In the table below, 15 crystals of space group Fd-3m that contain oxygen are listed together with their bulk modulus and lattice parameter a, which were calculated with PBEsol using the unnamed plane-wave code.

```
crystal	bulk modulus (GPa)	a (Å)
Sn2Sb2O7	168.21	10.52
Lu2Sn2O7	183.52	10.29
Lu2Mn2O7	218.23	9.76
Sc2Zr2O7	175.13	10.15
Lu2Hf2O7	182.34	10.32
Ni3O4	226.15	8.01
Sn2As2O7	170.06	10.23
Hf2Sb2O7	163.20	10.54
Ti2Sb2O7	183.38	10.15
Lu2Ge2O7	213.80	9.82
Y2Mn2O7	210.28	9.85
La2Zr2O7	169.34	10.74
Si2Sb2O7	221.92	9.73
TiO2	96.14	8.33
Co3O4	236.08	7.97
```

- Of the crystals listed, Co3O4 has the highest bulk modulus, at 236.08 GPa, and TiO2 the lowest, at 96.14 GPa.
- As a rule, the crystals with the higher bulk modulus are those with the smaller lattice parameter a.
- Lu2Sn2O7 and TiO2 run against this tendency. Although Lu2Sn2O7 has the higher bulk modulus (183.52 GPa, compared with 96.14 GPa for TiO2), its lattice parameter a of 10.29 Å is larger than the 8.33 Å of TiO2.
- Ni3O4 and Si2Sb2O7 have nearly the same bulk modulus (226.15 GPa and 221.92 GPa), but clearly different values of the lattice parameter a (8.01 Å and 9.73 Å).